# Screening of crystals that contain cobalt: Poisson's ratio, formation energy, shear modulus and bulk modulus

Calculations with MACE-MPA-0 in MACE provided the Poisson's ratio, formation energy, shear modulus and bulk modulus of 10 crystals that contain cobalt, which are presented in the following table.

```
crystal     structure  Poisson's ratio  formation energy (eV/atom)  shear modulus (GPa)  bulk modulus (GPa)
ZnCo2Se4       spinel           0.3086                       −0.39                 38.2               87.15
Al8CoNi4Pt       P2/m           0.2712                       −0.64                 78.3              145.09
Ti3CoSi4           Pm           0.2888                       −0.58                 71.5              145.44
LuCoCuP2        I-4m2           0.3039                       −0.77                 66.8              148.10
ZrCo2Sn       Heusler           0.3196                       −0.37                 63.1              153.96
HfCo3Si4           Pm           0.3427                       −0.48                 61.0              173.46
Co2Ni3Si10     I4/mmm           0.3472                       −0.43                 63.3              185.97
Co3Ni3Pd2          Pm           0.3165                        0.08                 79.9              191.11
MnCoNiRu         Pmmm           0.2557                        0.03                112.2              192.20
TaNbCo4         F-43m           0.3551                       −0.19                 77.2              240.47
```

With a formation energy of 0.08 eV/atom, Co3Ni3Pd2 stands at the top of the set. LuCoCuP2 stands at the bottom, with −0.77 eV/atom. The data suggest a general tendency: where the bulk modulus is higher, the formation energy is usually higher too. An exception is LuCoCuP2. Its bulk modulus (148.10 GPa) is higher than that of ZnCo2Se4 (87.15 GPa), yet its formation energy, −0.77 eV/atom, is lower than the −0.39 eV/atom of ZnCo2Se4.